## Crystals of the Cu3Au type compared by Fermi velocities

Using GPAW 26.7.0 and the r2SCAN method, we computed the Fermi velocities for 8 crystals of the Cu3Au type, and the table gathers them in one place. The crystal structures used here had been relaxed beforehand with a different method, PBEsol. Unlike the other columns, the mean atomic mass requires no calculation of the crystal. The formula alone fixes it.

| crystal | mean Fermi velocity (×10⁵ m/s) | mean atomic mass (u) |
|---|---|---|
| Al3Au | 12.885 | 69.5 |
| Ag3Sn | 11.875 | 110.6 |
| CuAu3 | 9.680 | 163.6 |
| YIn3 | 7.323 | 108.3 |
| LuMg3 | 5.856 | 62.0 |
| HfRh3 | 4.714 | 121.8 |
| ScPd3 | 4.224 | 91.1 |
| LiPd3 | 3.387 | 81.5 |

The Fermi velocity ranges from 3.387 ×10⁵ m/s for LiPd3 up to 12.885 ×10⁵ m/s for Al3Au. The mean atomic mass does not appear to follow the Fermi velocity in any clear way for this set of crystals.